### Computed density of states near the Fermi level, surface energy and mean nearest-neighbour distance of selected films with (001) faces

This file covers 9 films with (001) faces. Their density of states near the Fermi level, surface energy and mean nearest-neighbour distance are results of calculations with PBEsol in VASP, not measured values.

| crystal | crystal structure | film | DOS within 0.2 eV of the Fermi level (states/eV per atom) | surface energy (J/m²) | mean nearest-neighbour distance (Å) |
|---|---|---|---|---|---|
| TiSi2(001) | Cmcm | 7.1 Å | 0.5 | 1.878 | 2.4533 |
| Ta2VSi6(001) | C222 | 6.5 Å | 0.9 | 2.560 | 2.5330 |
| InP(001) | rock salt | 13.6 Å | 0.5 | 0.499 | 2.6975 |
| VW2(001) | Fmmm | 13.0 Å | 0.7 | 3.292 | 2.5862 |
| Ti2Zn(001) | I4/mmm | 5.4 Å | 2.6 | 2.674 | 2.6873 |
| TiSi(001) | Pnma | 7.4 Å | 1.0 | 2.702 | 2.4420 |
| ZrSi2(001) | Cmcm | 7.3 Å | 0.4 | 1.747 | 2.5122 |
| LaC2(001) | I4/mmm | 6.5 Å | 0.3 | 0.883 | 1.6902 |
| AlNiRu(001) | Cmcm | 7.5 Å | 1.0 | 2.312 | 2.4920 |

As a tendency, the surface energy is higher for crystals whose density of states near the Fermi level is higher. The tendency does not hold for AlNiRu(001) and VW2(001). Although the density of states near the Fermi level of AlNiRu(001) is higher (1.0 states/eV per atom compared with 0.7 states/eV per atom), its surface energy, 2.312 J/m², is lower than that of VW2(001), 3.292 J/m².

The density of states near the Fermi level ranges from 0.3 states/eV per atom for LaC2(001) to 2.6 states/eV per atom for Ti2Zn(001). For the 3 crystals that contain titanium, the density of states near the Fermi level averages 1.4 states/eV per atom. The other crystals average 0.6 states/eV per atom.